### Point defects in crystals that contain tellurium and their maximum gap near the Fermi level, change in volume per atom and distance to the site's neighbours

The maximum gap near the Fermi level, change in volume per atom and distance to the site's neighbours of 14 point defects in crystals that contain tellurium were calculated with rev-vdW-DF2 in Quantum ESPRESSO 7.5, and the results are collected in the following table.

| crystal | crystal structure | defect | max. gap near the Fermi level (eV) | change in volume (%) | mean distance to neighbours (Å) |
|---|---|---|---|---|---|
| MoTe2 | P6_3/mmc | I-doped, cell of 24 atoms | 0.6 | -0.20 | 2.770 |
| BiSb3Te5Se | R3m | Cd-doped, cell of 30 atoms | 0.3 | -1.32 | 3.066 |
| Bi2TeI | R-3m | 6.25% Pb, −1.6% biaxial strain in the (0001) plane | 0.2 | -0.83 | 3.222 |
| Ge8TeSe5S2 | Pm | 10% P | 0.4 | -1.92 | 2.448 |
| Ge2As2Te5 | P-3m1 | Br-doped, cell of 36 atoms | 0.3 | -0.28 | 3.056 |
| Sc2Ge2Te5 | P-3m1 | Sb-doped, cell of 36 atoms | 0.5 | -0.76 | 2.874 |
| GeBiSbTe4 | R3m | Se-doped, cell of 28 atoms | 0.4 | -0.95 | 2.895 |
| Ge2Sb2Te5 | P-3m1 | Pb-doped, cell of 36 atoms | 0.2 | -0.23 | 3.183 |
| ScGe2SbTe5 | P3m1 | 5% Bi | 0.3 | 0.08 | 3.015 |
| Sb2Te2Se | R3m | Pb-doped, cell of 35 atoms | 0.3 | 0.48 | 3.138 |
| GeSb2Te4 | R3m | Pb-doped, cell of 28 atoms | 0.2 | 0.09 | 3.186 |
| GeBi2Sb2Te7 | P3m1 | 16.7% Pb | 0.3 | -0.37 | 3.209 |
| Ge2Bi2Te5 | P-3m1 | As-doped, cell of 36 atoms | 0.5 | -1.99 | 2.922 |
| Bi3SbTe6 | R3m | 16.7% As | 0.3 | -5.76 | 2.877 |

The distance to the site's neighbours ranges from 2.448 Å for Ge8TeSe5S2 with 10% P to 3.222 Å for Bi2TeI with 6.25% Pb. A larger distance to the site's neighbours is, for most entries, accompanied by a smaller maximum gap near the Fermi level. One exception concerns Sb-doped Sc2Ge2Te5 and Ge8TeSe5S2 with 10% P. The distance to the site's neighbours is larger for Sb-doped Sc2Ge2Te5 (2.874 Å) than for Ge8TeSe5S2 with 10% P (2.448 Å), whereas the maximum gap near the Fermi level is larger for Sb-doped Sc2Ge2Te5 (0.5 eV) than for Ge8TeSe5S2 with 10% P (0.4 eV). Sb-doped Sc2Ge2Te5 and Bi3SbTe6 with 16.7% As have nearly the same distance to the site's neighbours (2.874 Å and 2.877 Å) but clearly different maximum gaps near the Fermi level (0.5 eV and 0.3 eV).